Listed are 19 films with (110) faces. For each, surface energy, electron affinity and minimum direct gap were calculated with PBEsol, using VASP 6.6.1.

```
crystal        crystal structure    film  surface energy (J/m²)  electron affinity (eV)  minimum direct gap (eV)
InSb(110)            zinc blende  13.8 Å                   0.44                    4.03                      0.5
YSc3InN5(110)               I4mm   9.2 Å                   1.06                    2.89                      0.7
GaP(110)             zinc blende   5.8 Å                   0.94                    5.09                      0.8
GaAs(110)            zinc blende  16.1 Å                   0.70                    4.10                      0.9
CaTe(110)              rock salt  20.0 Å                   0.69                    3.09                      1.2
CdGeP2(110)                I-42d   4.0 Å                   0.59                    4.42                      1.2
ScAlGaN3(110)               I4mm   4.3 Å                   1.08                    2.88                      1.3
BAs(110)             zinc blende  21.9 Å                   1.70                    4.88                      1.4
GaCuS2(110)                I-42d   7.5 Å                   0.53                    3.89                      1.5
GaN(110)             zinc blende  14.6 Å                   1.95                    4.26                      1.6
CdS(110)             zinc blende   8.2 Å                   0.42                    4.33                      1.7
InP(110)             zinc blende   4.2 Å                   0.56                    3.68                      1.9
MgO(110)               rock salt  22.3 Å                   2.35                    2.49                      2.2
ZnS(110)             zinc blende  11.4 Å                   0.53                    3.67                      2.4
ZnF2(110)                 rutile  10.0 Å                   0.49                    5.07                      3.0
HfTiO4(110)                 C2/m   7.2 Å                   0.69                    3.97                      3.5
SiO2(110)                  I-42d   7.1 Å                   2.04                    4.50                      3.6
NaCl(110)              rock salt  11.9 Å                   0.35                    1.91                      4.4
CsF(110)               rock salt  12.8 Å                   0.26                    0.73                      4.4
```

The highest surface energy in the table is that of MgO(110) (2.35 J/m²), the lowest that of CsF(110) (0.26 J/m²). Surface energy and minimum direct gap show no clear relation in this table. With surface energy values of 0.70 J/m² and 0.69 J/m², GaAs(110) and HfTiO4(110) are close in surface energy. Their minimum direct gap differs clearly: 0.9 eV against 3.5 eV. For the 3 entries that contain oxygen, the mean surface energy is 1.69 J/m². It is 0.77 J/m² for all other entries.